### Crystals that contain calcium: calculated density and mean nearest-neighbour distance

The density and mean nearest-neighbour distance given below for 18 crystals that contain calcium come from calculations with PET-MAD-S 1.6 in UPET 0.3.1. The mean atomic mass listed in the table is taken from the formula rather than from the calculations.

<table>
<tr><th>crystal</th><th>density (g/cm³)</th><th>mean atomic mass (u)</th><th>mean nearest-neighbour distance (Å)</th></tr>
<tr><td>CaPbSb4O12 (P-31m)</td><td>6.0</td><td>51</td><td>2.05</td></tr>
<tr><td>CaAlSiH (P3m1)</td><td>2.3</td><td>24</td><td>2.09</td></tr>
<tr><td>SrCaHf2O6 (P4/mmm)</td><td>7.0</td><td>58</td><td>2.22</td></tr>
<tr><td>CaCdF4 (Cmmm)</td><td>4.1</td><td>38</td><td>2.23</td></tr>
<tr><td>Ca4Si6BC (R3)</td><td>2.7</td><td>29</td><td>2.31</td></tr>
<tr><td>Ca2Mg4As3N (Cm)</td><td>3.3</td><td>42</td><td>2.48</td></tr>
<tr><td>Ca3Hf3Sn2C2 (P-4m2)</td><td>7.4</td><td>92</td><td>2.50</td></tr>
<tr><td>CaZn4Cu (Cmmm)</td><td>6.1</td><td>61</td><td>2.62</td></tr>
<tr><td>CaCl2 (Pnnm)</td><td>2.2</td><td>37</td><td>2.75</td></tr>
<tr><td>BaCaGa2Bi2 (P2/m)</td><td>6.5</td><td>122</td><td>2.87</td></tr>
<tr><td>Ca2SeS (R-3m)</td><td>3.2</td><td>48</td><td>2.90</td></tr>
<tr><td>Ca5Br8Cl2 (P4/n)</td><td>3.7</td><td>61</td><td>2.92</td></tr>
<tr><td>SrCaPBr (P4/mmm)</td><td>3.5</td><td>60</td><td>2.94</td></tr>
<tr><td>SrCaCd4Sb4 (P-3m1)</td><td>5.9</td><td>106</td><td>2.96</td></tr>
<tr><td>CaLiMg2 (P4/mmm)</td><td>1.5</td><td>24</td><td>3.13</td></tr>
<tr><td>BaCa7Pb16 (Pm)</td><td>8.2</td><td>156</td><td>3.25</td></tr>
<tr><td>CaPb2 (Pnma)</td><td>8.2</td><td>151</td><td>3.26</td></tr>
<tr><td>Ca3La3Sn2 (Pmmm)</td><td>5.1</td><td>97</td><td>3.51</td></tr>
</table>

Averaged over the 3 crystals that contain lead, the density is 7.5 g/cm³, whereas the remaining crystals average 4.3 g/cm³. The density tends to follow the mean atomic mass, being higher for most crystals whose mean atomic mass is higher. Ca3La3Sn2 and SrCaHf2O6 go against this tendency: with a mean atomic mass of 97 u, Ca3La3Sn2 exceeds SrCaHf2O6 (58 u) in this respect, yet its density, 5.1 g/cm³, is lower than that of SrCaHf2O6, 7.0 g/cm³. Ca3La3Sn2 has heavier atoms than SrCaHf2O6, yet it is less dense. The reason is the volume per atom, 31.819 Å³ for Ca3La3Sn2 against 13.747 Å³ for SrCaHf2O6, because density is the mean atomic mass divided by that volume. A further case is Ca5Br8Cl2 compared with CaPbSb4O12: the mean atomic mass of Ca5Br8Cl2 is higher (61 u against 51 u), and still its density of 3.7 g/cm³ is lower than the 6.0 g/cm³ found for CaPbSb4O12. The volume per atom of Ca5Br8Cl2 is 27.615 Å³, against 14.134 Å³ for CaPbSb4O12. Because density is the mean atomic mass divided by this volume, the extra room makes Ca5Br8Cl2 the less dense crystal even though its atoms are heavier.